Calculated band gaps for crystals of space group R3c

Below are band gaps for 15 crystals of space group R3c. They come from calculations with SCAN, carried out in VASP 6.6.1. Structural relaxation was done beforehand with PBEsol. The mean atomic mass is not a calculated result. It follows directly from the formula.

| crystal | mean atomic mass (u) | band gap (eV) |
|---|---|---|
| HfCdO3 | 68 | 2.99 |
| SiPbS3 | 66 | 1.64 |
| BiFeO3 | 63 | 1.77 |
| ScBiO3 | 60 | 3.36 |
| AlBiO3 | 57 | 3.17 |
| MgPbO3 | 56 | 1.24 |
| SiSnS3 | 49 | 0.92 |
| LiTaO3 | 47 | 4.17 |
| TiInO3 | 42 | 0.00 |
| ScInO3 | 42 | 3.40 |
| GaFeO3 | 35 | 1.14 |
| TiGaO3 | 33 | 0.00 |
| AlGaO3 | 29 | 4.64 |
| TiAlO3 | 25 | 0.00 |
| ScAlO3 | 24 | 5.36 |

Knowing the mean atomic mass of a crystal here says little about its band gap. Among the 3 crystals that contain titanium, the mean band gap is 0.00 eV, compared with 2.82 eV for the remaining ones.